**A table of films that contain ruthenium with their work function and density of states near the Fermi level**

The table lists 8 films that contain ruthenium with their work function and density of states near the Fermi level, calculated with rev-vdW-DF2 in CP2K. All structures were taken after a relaxation with PBEsol.

| crystal | crystal structure | film | work function (eV) | DOS within 0.2 eV of the Fermi level (states/eV per atom) |
|---|---|---|---|---|
| IrRu(11-20) | R-3m | 5.4 Å | 5.1 | 1.2 |
| Ti2FeRu(110) | – | 8 Å, Ru at the surface | 5.0 | 0.7 |
| CoRuSiGe(110) | P4mm | 8.8 Å | 4.9 | 0.9 |
| ZnPdRuPb(110) | P4mm | 11.4 Å | 4.6 | 0.6 |
| CoNiRuGe6(110) | Imm2 | 13.1 Å | 4.5 | 0.5 |
| Ta7Ru2W5(100) | – | 11 Å, Ru at the surface | 4.2 | 0.9 |
| TiNb3Al2Ru6(10-10) | P-3m1 | 11.3 Å | 4.2 | 0.6 |
| HfTiRuN3(010) | Imm2 | 6.2 Å | 3.6 | 0.2 |

- The work function ranges from 3.6 eV for HfTiRuN3(010) to 5.1 eV for IrRu(11-20).
- A larger work function tends to go with a higher density of states near the Fermi level in this table.
- The tendency does not hold for ZnPdRuPb(110) and Ta7Ru2W5(100). Although ZnPdRuPb(110) has the larger work function, 4.6 eV compared with 4.2 eV, its density of states near the Fermi level of 0.6 states/eV per atom is lower than the 0.9 states/eV per atom of Ta7Ru2W5(100).